The table below lists the volume per atom and maximum zone-centre phonon frequency without LO shift of 18 crystals of space group P-6m2 that contain tin, calculated with PET-OMat-S in UPET 0.3.1.

| crystal | volume per atom (Å³) | max. phonon at Γ, no LO shift (cm⁻¹) |
|---|---|---|
| Cr4AlSnC2 | 12.031 | 636.15 |
| Mn6SnBi | 13.831 | 328.54 |
| Fe7Sn4 | 15.654 | 256.81 |
| Cu2PdSn | 17.223 | 260.74 |
| Ti6GaSn | 17.273 | 266.26 |
| Zn3Pt3Sn2 | 17.304 | 196.72 |
| Cu3Au3Sn2 | 17.481 | 185.91 |
| Ru2SiSn | 17.881 | 364.64 |
| YRu3SiSn | 18.067 | 380.39 |
| CoCuSn2 | 18.183 | 222.36 |
| Ta6GaSn | 18.315 | 201.77 |
| CuPd2Sn | 18.329 | 205.98 |
| AgAu4Sn | 19.218 | 132.03 |
| Hf6GaSn | 21.047 | 161.81 |
| AlAu2Sn | 21.321 | 182.45 |
| Zr6GaSn | 21.624 | 208.77 |
| AgAuSn2 | 23.995 | 162.89 |
| In2AgAuSn2 | 24.323 | 123.23 |

In general, the volume per atom is smaller where the maximum zone-centre phonon frequency without LO shift is higher. The trend does not hold for all pairs. The maximum zone-centre phonon frequency without LO shift of YRu3SiSn is higher than that of Fe7Sn4 (380.39 cm⁻¹ against 256.81 cm⁻¹), but its volume per atom is larger (18.067 Å³ against 15.654 Å³). Another case of this kind concerns CoCuSn2 and Zn3Pt3Sn2. The maximum zone-centre phonon frequency without LO shift of CoCuSn2, at 222.36 cm⁻¹, is higher than the 196.72 cm⁻¹ found for Zn3Pt3Sn2. Nevertheless, its volume per atom is larger, with 18.183 Å³ compared with 17.304 Å³. The volume per atom ranges from 12.031 Å³ for Cr4AlSnC2 to 24.323 Å³ for In2AgAuSn2. The sequence Ti6GaSn 17.273 Å³, Zr6GaSn 21.624 Å³, Hf6GaSn 21.047 Å³ follows one element down its group while the other elements stay the same. Over this sequence the volume per atom changes direction rather than rising or falling throughout.